The table below lists the band gap, density and volume per atom of 19 crystals with the zinc-blende structure, which I calculated with r2SCAN+D4 in the unnamed plane-wave code. Note on the mean atomic mass: it follows from the formula and does not depend on the calculations.

| crystal | band gap (eV) | mean atomic mass (u) | density (g/cm³) | volume per atom (Å³) |
|---|---|---|---|---|
| BeS | 3.567 | 20.5 | 2.388 | 14.3 |
| BP | 1.396 | 20.9 | 3.004 | 11.5 |
| SiC | 1.709 | 20.0 | 3.243 | 10.3 |
| AlN | 3.947 | 20.5 | 3.289 | 10.3 |
| MgSe | 3.380 | 51.6 | 3.293 | 26.0 |
| AlAs | 1.800 | 51.0 | 3.734 | 22.7 |
| ZnS | 2.754 | 48.7 | 4.179 | 19.4 |
| CdS | 1.569 | 72.2 | 4.779 | 25.1 |
| BeTe | 2.346 | 68.3 | 5.074 | 22.4 |
| AgBr | 1.515 | 93.9 | 5.205 | 30.0 |
| BAs | 1.366 | 42.9 | 5.258 | 13.5 |
| GaAs | 1.060 | 72.3 | 5.345 | 22.5 |
| CuBr | 0.934 | 71.7 | 5.347 | 22.3 |
| CdSe | 1.065 | 95.7 | 5.573 | 28.5 |
| GaSb | 0.516 | 95.7 | 5.591 | 28.4 |
| ZnTe | 1.854 | 96.5 | 5.681 | 28.2 |
| CdTe | 1.207 | 120.0 | 5.727 | 34.8 |
| GaN | 2.236 | 41.9 | 6.173 | 11.3 |
| InN | 0.000 | 64.4 | 6.905 | 15.5 |

The mean atomic mass and the density mostly rise together in this table: a higher mean atomic mass usually goes with a higher density. This does not hold for CdS and GaN. Although the mean atomic mass of CdS is higher (72.2 u compared with 41.9 u), its density of 4.779 g/cm³ is lower than the 6.173 g/cm³ of GaN. The lower density of CdS compared with GaN comes from its volume per atom, 25.1 Å³ against 11.3 Å³. This outweighs the heavier atoms of CdS. Replacing one element by the elements below it in the same group does not change the density in one direction, as the series BAs 5.258 g/cm³, AlAs 3.734 g/cm³, GaAs 5.345 g/cm³ shows.